For 10 crystals that contain zinc, the mean nearest-neighbour distance, formation energy and density were calculated with PET-OMat-S using UPET 0.3.1. The results are given below.

| crystal | structure | mean nearest-neighbour distance (Å) | formation energy (eV/atom) | density (g/cm³) |
|---|---|---|---|---|
| Zn2Cd3S5 | Cm | 2.44 | −0.702 | 4.42 |
| ZnCd2Se2S | Imm2 | 2.50 | −0.652 | 5.04 |
| ZnBe2CdTe3Se | Cm | 2.44 | −0.472 | 5.29 |
| ZnSnSb2 | I-42d | 2.73 | −0.050 | 5.41 |
| ZnBiS | Pnma | 2.53 | −0.233 | 6.12 |
| LaZn2 | cubic Laves | 2.99 | −0.335 | 7.00 |
| Zn2GaNi | P4/mmm | 2.57 | −0.101 | 7.43 |
| ZnNiSb2 | P-3m1 | 2.62 | −0.135 | 7.54 |
| ZnFe2Co | P4/mmm | 2.56 | −0.001 | 8.16 |
| Zn3GaNi3Pb | Amm2 | 2.54 | 0.036 | 9.22 |

Crystals with a higher density tend to have a higher formation energy. The tendency does not hold for LaZn2 and ZnSnSb2. The density of LaZn2 is higher, 7.00 g/cm³ against 5.41 g/cm³, but its formation energy, −0.335 eV/atom, is lower than that of ZnSnSb2, −0.050 eV/atom. The density ranges from 4.42 g/cm³ for Zn2Cd3S5 to 9.22 g/cm³ for Zn3GaNi3Pb.